## The surface energy and mean nearest-neighbour distance of films that contain oxygen from calculation

We start with 12 films that contain oxygen. Their surface energy and mean nearest-neighbour distance were calculated with MACE-MPA-0+D3(BJ) in MACE 0.3.16, and the table shows the results.

```
crystal,crystal structure,film,surface energy (J/m²),mean nearest-neighbour distance (Å)
Mg4ZnO5(100),C2/m,12.9 Å,3.193,2.018
TiSiO4(010),Cmmm,15.6 Å,1.210,1.815
RbKCu2O4(010),Amm2,4.7 Å,0.358,2.039
SrCeO3(11-20),P3m1,3.9 Å,0.969,2.160
HfGeO4(100),Cmmm,9.7 Å,1.107,1.919
GeO2(100),Pbcn,6.5 Å,1.856,1.843
AlInO3(11-20),R3c,7.7 Å,1.589,1.914
ScTaO4(001),P2/c,10.2 Å,1.593,1.940
La2LuYO6(11-20),P3m1,7.6 Å,1.366,2.213
Lu2Si2O7(110),C2/m,15.9 Å,1.313,1.733
SnSiO4(010),Cmmm,9.8 Å,1.574,1.858
Sr2HfSnO6(100),I4/m,8.5 Å,1.528,2.124
```

In this table the mean nearest-neighbour distance and the surface energy show no clear relation to each other. The surface energy is highest for Mg4ZnO5(100) (3.193 J/m²) and lowest for RbKCu2O4(010) (0.358 J/m²).